The table below lists the lattice parameter a and formation energy of 9 crystals of space group Pm-3, which I calculated with LDA in GPAW 26.7.0. The mean atomic mass in the table is not a result of the calculations. It follows directly from the formula.

| crystal | a (Å) | mean atomic mass (u) | formation energy (eV/atom) |
|---|---|---|---|
| AlMo6Si | 4.8569 | 78.8 | -0.3201 |
| AlGaMo6 | 4.8813 | 84.1 | -0.2352 |
| AlMo6Ge | 4.8788 | 84.4 | -0.2470 |
| Mo6SiGe | 4.8484 | 84.6 | -0.2994 |
| Nb6GaGe | 5.0690 | 87.5 | -0.2781 |
| AlMo6Sn | 4.9599 | 90.2 | -0.1250 |
| Nb6InCd | 5.1962 | 98.1 | 0.0538 |
| Nb6SnPb | 5.2341 | 110.4 | -0.0989 |
| Ta6SnSb | 5.2057 | 165.8 | -0.1280 |

At one end of the range in lattice parameter a stands Nb6SnPb with 5.2341 Å, at the other Mo6SiGe with 4.8484 Å. On the whole, crystals with a larger lattice parameter a also have a higher mean atomic mass, though the rule is not strict.

I would point to AlGaMo6 and Mo6SiGe as a case that goes against this. Although AlGaMo6 has the larger lattice parameter a (4.8813 Å, compared with 4.8484 Å), its mean atomic mass (84.1 u) is lower than that of Mo6SiGe (84.6 u). With 5.1962 Å and 5.2057 Å, Nb6InCd and Ta6SnSb are almost equal in lattice parameter a. Their mean atomic mass, however, is 98.1 u and 165.8 u. Of the crystals in the table, 5 contain molybdenum. Their mean lattice parameter a is 4.8851 Å, against 5.1762 Å for the remaining ones. I find a rise in lattice parameter a at each step of AlMo6Si 4.8569 Å, AlMo6Ge 4.8788 Å, AlMo6Sn 4.9599 Å, where one element is replaced by the one below it in the group.